For 7 films that contain silicon, work function, density of states near the Fermi level, mean nearest-neighbour distance and surface energy were calculated with revPBE using SIESTA. The results are given below.

| crystal | crystal structure | film | work function (eV) | DOS within 0.2 eV of the Fermi level (states/eV per atom) | mean nearest-neighbour distance (Å) | surface energy (J/m²) |
|---|---|---|---|---|---|---|
| Pt2Si(101) | I4/mmm | 9.9 Å | 4.688 | 0.35 | 2.4344 | 1.3 |
| ZrCo2Si2(100) | I4/mmm | 3.7 Å | 4.300 | 0.95 | 2.3431 | 2.4 |
| HfNi2Si2(100) | I4/mmm | 5.6 Å | 4.271 | 0.77 | 2.3645 | 2.2 |
| TiVSi4(010) | Amm2 | 5.2 Å | 4.202 | 0.75 | 2.4936 | 1.8 |
| CaSi2(10-11) | R-3m | 12.9 Å | 3.687 | 0.43 | 2.6296 | 0.9 |
| Y2AlSi2Sn(010) | C2/m | 8.3 Å | 3.331 | 0.44 | 2.7584 | 0.8 |
| TiSi(010) | Cmmm | 10.3 Å | 3.252 | 0.70 | 2.6485 | 1.1 |

A larger work function mostly goes with a smaller mean nearest-neighbour distance in this table. Compared with ZrCo2Si2(100), Pt2Si(101) has a larger work function (4.688 eV against 4.300 eV) but a larger mean nearest-neighbour distance (2.4344 Å against 2.3431 Å), contrary to the tendency. Pt2Si(101) has the largest work function, at 4.688 eV. TiSi(010) has the smallest, at 3.252 eV.